The data set covers 10 crystals of space group P4/nmm that contain oxygen. For each of them it gives the minimum direct gap, Debye temperature and Poisson's ratio, calculated with PBEsol using VASP 6.6.1.

| crystal | minimum direct gap (eV) | elastic Debye temperature (K) | Poisson's ratio |
|---|---|---|---|
| Na2ScH4ClO4 | 4.47 | 349.7 | 0.3181 |
| Na2InH4ClO4 | 3.37 | 301.5 | 0.3179 |
| YClO | 4.86 | 376.1 | 0.3043 |
| KLaHfO4 | 3.51 | 351.8 | 0.2986 |
| LaClO | 3.96 | 326.8 | 0.2935 |
| Na2GaH4ClO4 | 4.12 | 369.6 | 0.2878 |
| NbAsO5 | 3.35 | 485.3 | 0.2827 |
| ThSeO | 0.59 | 328.9 | 0.2820 |
| WO3 | 0.54 | 524.1 | 0.2731 |
| ZrSeO | 0.42 | 473.6 | 0.2720 |

Of all entries, YClO has the largest minimum direct gap (4.86 eV) and ZrSeO the smallest (0.42 eV). A higher Poisson's ratio usually goes with a larger minimum direct gap in this table, with some exceptions. Not every pair follows this. Na2InH4ClO4 has a higher Poisson's ratio than Na2GaH4ClO4, 0.3179 against 0.2878, yet its minimum direct gap is smaller: 3.37 eV against 4.12 eV.